**Mean nearest-neighbour distance and minimum optical phonon frequency of crystals of two elements from calculation**

I ran HISS calculations in the unnamed plane-wave code for 11 crystals of two elements, and the table gives the mean nearest-neighbour distance and minimum optical phonon frequency that came out of them. The mean atomic mass is given by the formula and does not depend on the calculations.

```
crystal,structure,mean atomic mass (u),mean nearest-neighbour distance (Å),min. optical phonon at Γ (cm⁻¹)
RuO2,rutile,44.4,1.880,206.50
NbN,NiAs type,53.5,2.191,185.87
CoSi2,fluorite,38.4,2.280,346.56
NiSi2,fluorite,38.3,2.316,327.35
CoGe2,fluorite,68.1,2.394,188.76
TiSe2,P4_2/mnm,68.6,2.469,22.40
Re3Si,Pm-3n,146.7,2.473,-61.07
CoNi3,Cu3Au type,58.8,2.503,220.20
Cu3Sn,Pmmn,77.3,2.662,93.78
NbRh3,Cu3Au type,100.4,2.711,155.21
BiSb,R3m,165.4,2.967,118.41
```

The minimum optical phonon frequency ranges from −61.07 cm⁻¹ for Re3Si to 346.56 cm⁻¹ for CoSi2. As a tendency, the minimum optical phonon frequency falls as the mean atomic mass rises in this table. The tendency does not hold for NbRh3 and TiSe2. The mean atomic mass of NbRh3 is 100.4 u and that of TiSe2 is 68.6 u, but the minimum optical phonon frequency of NbRh3, 155.21 cm⁻¹, is higher than the 22.40 cm⁻¹ of TiSe2. The mean atomic mass of CoGe2 (68.1 u) is close to that of TiSe2 (68.6 u). Their minimum optical phonon frequencies, however, differ clearly, at 188.76 cm⁻¹ and 22.40 cm⁻¹. The 3 crystals that contain cobalt have a mean minimum optical phonon frequency of 251.84 cm⁻¹, the others one of 131.06 cm⁻¹. A negative entry in this table of phonon frequencies stands for an imaginary frequency, and such a frequency tells us that the structure, as given, is not stable.